Crystals of space group I4/mmm compared by net spin moment per atom and degree of spin polarisation near the Fermi level

Using VASP at the r2SCAN level, we computed the net spin moment per atom and degree of spin polarisation near the Fermi level of 12 crystals of space group I4/mmm. The table collects these results. Before the calculations, all structures were relaxed with a different method, PBE. Unlike the other values, the mean atomic mass needs no calculation beyond the formula.

| crystal | net moment per atom (μB) | mean atomic mass (u) | degree of spin polarisation (%) |
|---|---|---|---|
| CsMn2P2 | 0.9 | 61 | 18.06 |
| SrCo2As2 | 0.3 | 71 | 20.73 |
| GdV2Ge2 | 1.4 | 81 | 21.26 |
| GdCo2Ge2 | 1.5 | 84 | 23.13 |
| YFe2B2 | 0.4 | 44 | 44.28 |
| CrHg2O4 | 0.2 | 74 | 51.79 |
| Fe5Cu3 | 1.7 | 59 | 57.45 |
| CoCu2 | 0.6 | 62 | 60.06 |
| Co3Pd2 | 1.3 | 78 | 62.23 |
| Ni5Cu3 | 0.3 | 61 | 65.64 |
| CoNi2Cu2 | 0.6 | 61 | 66.73 |
| Ni3Pt2 | 0.6 | 113 | 67.57 |

The net spin moment per atom is largest for Fe5Cu3, at 1.7 μB, and smallest for CrHg2O4, at 0.2 μB. For these crystals, the mean atomic mass and the net spin moment per atom appear to vary independently of each other.